# Density of states near the Fermi level and volume per atom for a set of crystals of space group Cmmm

This section reports the density of states near the Fermi level and volume per atom of 12 crystals of space group Cmmm. The values were computed at the PBE level using VASP 6.6.1. The column of mean atomic masses is derived from the formula, not from the calculations.

\begin{tabular}{lrrr}
\hline
crystal & DOS within 0.2 eV of the Fermi level (states/eV per atom) & mean atomic mass (u) & volume per atom (Å³) \\
\hline
NbMoSi4 & 0.29 & 50.2 & 14.19 \\
Fe5Pt3 & 0.90 & 108.1 & 13.54 \\
SrLiNb2O6 & 0.19 & 37.6 & 12.66 \\
PtMoSe4 & 0.79 & 101.2 & 22.36 \\
TiMoN & 0.78 & 52.6 & 12.35 \\
Al3Ni & 0.41 & 34.9 & 14.26 \\
TaTeO & 0.62 & 108.2 & 18.84 \\
Fe4Co3Pd & 0.99 & 63.3 & 12.14 \\
GePbSe4 & 0.83 & 99.3 & 28.46 \\
CaLiCu4 & 0.40 & 50.2 & 16.11 \\
Ni3Cu & 1.28 & 59.9 & 11.23 \\
ZnCuH4 & 0.19 & 22.2 & 9.00 \\
\hline
\end{tabular}

In general, the density of states near the Fermi level rises with the mean atomic mass, though not in every case. TaTeO and Ni3Cu run against this tendency. TaTeO has the higher mean atomic mass (108.2 u against 59.9 u), yet its density of states near the Fermi level is lower (0.62 states/eV per atom against 1.28 states/eV per atom).